Distance to the site's neighbours and change in volume per atom of point defects in crystals that contain tin

What the table holds is the distance to the site's neighbours and change in volume per atom of 9 point defects in crystals that contain tin, and every value comes from a PBEsol calculation run in VASP 6.6.1.

| crystal | crystal structure | defect | mean distance to neighbours (Å) | change in volume (%) |
|---|---|---|---|---|
| CdSnO3 | C2/m | 16.7% N | 2.189 | -0.05 |
| SnF2 | P4_12_12 | 12.5% In | 2.205 | -1.54 |
| Cd2SnO4 | Pbam | Bi-doped, cell of 28 atoms | 2.207 | 2.29 |
| SiGeSn | P3m1 | P-doped, cell of 36 atoms | 2.501 | -0.35 |
| Si4GeSn3 | P-43m | 6.25% Ga | 2.561 | 0.31 |
| ZnSnSb2 | I-42d | Ge-doped, cell of 40 atoms | 2.680 | -0.97 |
| SiGe2Sn | P-4m2 | 12.5% Sb | 2.719 | 3.80 |
| Cu3Sn | Pmmn | 4.17% Ag | 2.764 | 1.43 |
| InAg2Sn | P4/mmm | 25% Al | 2.971 | -2.64 |

Here the change in volume per atom doesn't say much about the distance to the site's neighbours, and the two don't line up in any clear way. If we look down the change in volume per atom column, SiGe2Sn with 12.5% Sb has the largest change in volume per atom, 3.80 %, while InAg2Sn with 25% Al has the smallest change in volume per atom, -2.64 %.